Exercise: comparing density of states near the Fermi level and substitution energy across tin-doped crystals

The values in the table are not measured but calculated: density of states near the Fermi level and substitution energy for 14 tin-doped crystals, obtained with r2SCAN in VASP 6.6.1.

```
crystal	crystal structure	defect	DOS within 0.4 eV of the Fermi level (states/eV per atom)	substitution energy (eV)
MoN	P6_3mc	Sn-doped, cell of 32 atoms	0.42	5.00
HfH2	I4/mmm	Sn-doped, cell of 48 atoms	0.23	4.53
La2BiO2	I4/mmm	Sn-doped, cell of 25 atoms	0.19	0.78
Nb2AlC	P6_3/mmc	Sn-doped, cell of 32 atoms	0.35	0.42
Ge2PbC3	P3m1	Sn-doped, cell of 24 atoms	0.14	0.38
InRh	CsCl type	Sn-doped, cell of 32 atoms	0.51	0.36
LiBi	P4/mmm	Sn-doped, cell of 32 atoms	0.33	0.22
Ti2InN	P6_3/mmc	Sn-doped, cell of 32 atoms	0.51	0.11
Nb3Al	Pm-3n	Sn-doped, cell of 32 atoms	1.18	0.04
SrAl2GaSi	P-3m1	Sn-doped, cell of 40 atoms	0.29	-0.12
Ti2GaC	P6_3/mmc	Sn-doped, cell of 32 atoms	0.34	-0.12
Li3Zn	Fm-3m	Sn-doped, cell of 32 atoms	0.38	-1.49
Ag5Pb2O6	P-31m	Sn-doped, cell of 26 atoms	0.11	-2.17
PbO2	Pnma	Sn-doped, cell of 24 atoms	0.47	-2.25
```

Looking down the density of states near the Fermi level column, the largest value belongs to Sn-doped Nb3Al (1.18 states/eV per atom) and the smallest to Sn-doped Ag5Pb2O6 (0.11 states/eV per atom). In this table, the density of states near the Fermi level and the substitution energy show no clear relation. Splitting the table helps: the 3 crystals that contain aluminium average 0.61 states/eV per atom in density of states near the Fermi level, while the others average 0.33 states/eV per atom.